### Crystals that contain calcium: Debye temperature, mean nearest-neighbour distance and bulk modulus

We calculate the Debye temperature, mean nearest-neighbour distance and bulk modulus of 13 crystals that contain calcium with SevenNet-l3i5, running SevenNet, and collect the results in this table.

```
crystal,elastic Debye temperature (K),mean nearest-neighbour distance (Å),bulk modulus (GPa)
Sr5Ca3 (I4/mmm),144,4.12,14.3
Ca2Si (antifluorite),329,3.11,34.6
CaSn2Pb (P4/mmm),116,3.43,40.4
CaLiAlCu (F-43m),296,2.87,48.7
Ca6GeSnO2 (P4/mmm),367,2.59,59.2
Ca6SiSnO2 (P4/mmm),391,2.59,61.3
CaTi2PbO6 (Pmm2),353,1.97,65.5
Ca2AgO3 (C2/m),431,2.25,83.5
Ca3MnO4 (P4/mmm),587,2.32,111.5
CaZn5O6 (P-4m2),310,2.03,118.5
CaAl2C2 (P-3m1),765,2.19,118.5
SrCaHf2O4F4 (Pm),394,2.16,121.3
CaSc2ZrO6 (R3),571,2.10,147.7
```

At 147.7 GPa, the bulk modulus of CaSc2ZrO6 is the highest in the table. Sr5Ca3 sits at the other end with 14.3 GPa. Crystals with a larger mean nearest-neighbour distance mostly have a lower bulk modulus. CaAl2C2 and CaTi2PbO6 run against this tendency: CaAl2C2 has the larger mean nearest-neighbour distance (2.19 Å against 1.97 Å), yet its bulk modulus is higher (118.5 GPa against 65.5 GPa). For the 8 crystals that contain oxygen, the bulk modulus averages 96.1 GPa, compared with 51.3 GPa for the rest. Whether all of these crystals can be made lies outside what these calculations show. Some are known only on paper.